The table lists the basal-plane lattice thermal conductivity at 300 K and Poisson's ratio of 8 crystals of three elements, calculated with PBEsol in VASP.

| crystal | structure | basal-plane lattice thermal conductivity at 300 K (W/(m K)) | Poisson's ratio |
|---|---|---|---|
| ZnCd2S3 | P3m1 | 9 | 0.3567 |
| In3SbP2 | I-4m2 | 14 | 0.2997 |
| SrAs2O6 | P-31m | 15 | 0.2811 |
| ZnSnAs2 | P-4m2 | 19 | 0.2821 |
| AlInO3 | R3m | 31 | 0.3043 |
| In2AsP | I-42d | 33 | 0.2929 |
| InSiP | R3m | 36 | 0.2692 |
| NaCoO2 | R-3m | 46 | 0.2462 |

Poisson's ratio and basal-plane lattice thermal conductivity at 300 K tend to move in opposite directions, a higher Poisson's ratio mostly paired with a lower basal-plane lattice thermal conductivity at 300 K. Exceptions exist. For AlInO3, the Poisson's ratio is 0.3043 and the basal-plane lattice thermal conductivity at 300 K 31 W/(m K), for SrAs2O6 they are 0.2811 and 15 W/(m K), so the Poisson's ratio of AlInO3 is higher while its basal-plane lattice thermal conductivity at 300 K is higher. At 0.3567, the Poisson's ratio of ZnCd2S3 is the highest in the table. At 0.2462, that of NaCoO2 is the lowest.